# Calculated mean nearest-neighbour distance and maximum zone-centre phonon frequency without LO shift of crystals of space group C2/m

This table holds calculated mean nearest-neighbour distance and maximum zone-centre phonon frequency without LO shift for 9 crystals of space group C2/m. The calculations used SevenNet-0 as implemented in SevenNet 0.13.0.

```json
[
  {"crystal": "YScN2", "mean nearest-neighbour distance (Å)": 2.31, "max. phonon at Γ, no LO shift (cm⁻¹)": 611.61},
  {"crystal": "MnFe5", "mean nearest-neighbour distance (Å)": 2.43, "max. phonon at Γ, no LO shift (cm⁻¹)": 239.59},
  {"crystal": "ZrHfN2", "mean nearest-neighbour distance (Å)": 2.27, "max. phonon at Γ, no LO shift (cm⁻¹)": 624.59},
  {"crystal": "Ta5NbC6", "mean nearest-neighbour distance (Å)": 2.23, "max. phonon at Γ, no LO shift (cm⁻¹)": 632.13},
  {"crystal": "TaNbC2", "mean nearest-neighbour distance (Å)": 2.23, "max. phonon at Γ, no LO shift (cm⁻¹)": 555.54},
  {"crystal": "Sr2HfRuO6", "mean nearest-neighbour distance (Å)": 2.13, "max. phonon at Γ, no LO shift (cm⁻¹)": 753.31},
  {"crystal": "Sr2ZrSnO6", "mean nearest-neighbour distance (Å)": 2.18, "max. phonon at Γ, no LO shift (cm⁻¹)": 734.23},
  {"crystal": "YAlGa6N8", "mean nearest-neighbour distance (Å)": 2.06, "max. phonon at Γ, no LO shift (cm⁻¹)": 664.80},
  {"crystal": "HfSiO4", "mean nearest-neighbour distance (Å)": 1.76, "max. phonon at Γ, no LO shift (cm⁻¹)": 1023.71}
]
```

- For HfSiO4 the maximum zone-centre phonon frequency without LO shift is 1023.71 cm⁻¹, the highest maximum zone-centre phonon frequency without LO shift listed. For MnFe5 it is 239.59 cm⁻¹, the lowest maximum zone-centre phonon frequency without LO shift listed.
- In most cases, the mean nearest-neighbour distance is smaller where the maximum zone-centre phonon frequency without LO shift is higher.
- ZrHfN2 runs against this: its maximum zone-centre phonon frequency without LO shift is higher than that of TaNbC2 (624.59 cm⁻¹ against 555.54 cm⁻¹), yet its mean nearest-neighbour distance is larger (2.27 Å against 2.23 Å).
- Mean maximum zone-centre phonon frequency without LO shift: 837.08 cm⁻¹ for the 3 crystals that contain oxygen, 554.71 cm⁻¹ for the rest.

The results do not establish that every crystal can be made. Some of them exist only on paper.